### Films with (110) faces, calculated mean nearest-neighbour distance, surface energy and density of states near the Fermi level

The table lists the mean nearest-neighbour distance, surface energy and density of states near the Fermi level of 13 films with (110) faces, calculated with PBEsol in VASP.

```json
[
  {"crystal": "CoGe(110)", "crystal structure": "CsCl type", "film": "6.1 Å", "mean nearest-neighbour distance (Å)": 2.429, "surface energy (J/m²)": 0.847, "DOS within 0.2 eV of the Fermi level (states/eV per atom)": 0.753},
  {"crystal": "AlPt(110)", "crystal structure": "CsCl type", "film": "17.3 Å", "mean nearest-neighbour distance (Å)": 2.604, "surface energy (J/m²)": 1.182, "DOS within 0.2 eV of the Fermi level (states/eV per atom)": 0.362},
  {"crystal": "YNbPd(110)", "crystal structure": "I4mm", "film": "4.6 Å", "mean nearest-neighbour distance (Å)": 2.631, "surface energy (J/m²)": 1.339, "DOS within 0.2 eV of the Fermi level (states/eV per atom)": 1.125},
  {"crystal": "RuSi(110)", "crystal structure": "CsCl type", "film": "10.3 Å", "mean nearest-neighbour distance (Å)": 2.473, "surface energy (J/m²)": 1.929, "DOS within 0.2 eV of the Fermi level (states/eV per atom)": 0.345},
  {"crystal": "NiPd(110)", "crystal structure": "P4/mmm", "film": "11.3 Å", "mean nearest-neighbour distance (Å)": 2.547, "surface energy (J/m²)": 2.075, "DOS within 0.2 eV of the Fermi level (states/eV per atom)": 1.602},
  {"crystal": "CoNiB2(110)", "crystal structure": "Amm2", "film": "6.2 Å", "mean nearest-neighbour distance (Å)": 1.913, "surface energy (J/m²)": 2.098, "DOS within 0.2 eV of the Fermi level (states/eV per atom)": 0.480},
  {"crystal": "Fe2NiPt(110)", "crystal structure": "Pmmm", "film": "6.3 Å", "mean nearest-neighbour distance (Å)": 2.480, "surface energy (J/m²)": 2.216, "DOS within 0.2 eV of the Fermi level (states/eV per atom)": 0.861},
  {"crystal": "NbPt2(110)", "crystal structure": "Immm", "film": "9.1 Å", "mean nearest-neighbour distance (Å)": 2.664, "surface energy (J/m²)": 2.237, "DOS within 0.2 eV of the Fermi level (states/eV per atom)": 0.626},
  {"crystal": "WSi2(110)", "crystal structure": "I4/mmm", "film": "13.6 Å", "mean nearest-neighbour distance (Å)": 2.542, "surface energy (J/m²)": 2.551, "DOS within 0.2 eV of the Fermi level (states/eV per atom)": 0.442},
  {"crystal": "Co(110)", "crystal structure": "fcc", "film": "4.9 Å", "mean nearest-neighbour distance (Å)": 2.363, "surface energy (J/m²)": 2.868, "DOS within 0.2 eV of the Fermi level (states/eV per atom)": 1.182},
  {"crystal": "HfN(110)", "crystal structure": "rock salt", "film": "4.8 Å", "mean nearest-neighbour distance (Å)": 2.192, "surface energy (J/m²)": 3.128, "DOS within 0.2 eV of the Fermi level (states/eV per atom)": 0.640},
  {"crystal": "W(110)", "crystal structure": "bcc", "film": "13.5 Å", "mean nearest-neighbour distance (Å)": 2.688, "surface energy (J/m²)": 3.564, "DOS within 0.2 eV of the Fermi level (states/eV per atom)": 0.618},
  {"crystal": "HfC(110)", "crystal structure": "rock salt", "film": "4.9 Å", "mean nearest-neighbour distance (Å)": 2.247, "surface energy (J/m²)": 4.017, "DOS within 0.2 eV of the Fermi level (states/eV per atom)": 0.493}
]
```

The mean nearest-neighbour distance does not follow the surface energy in any clear way.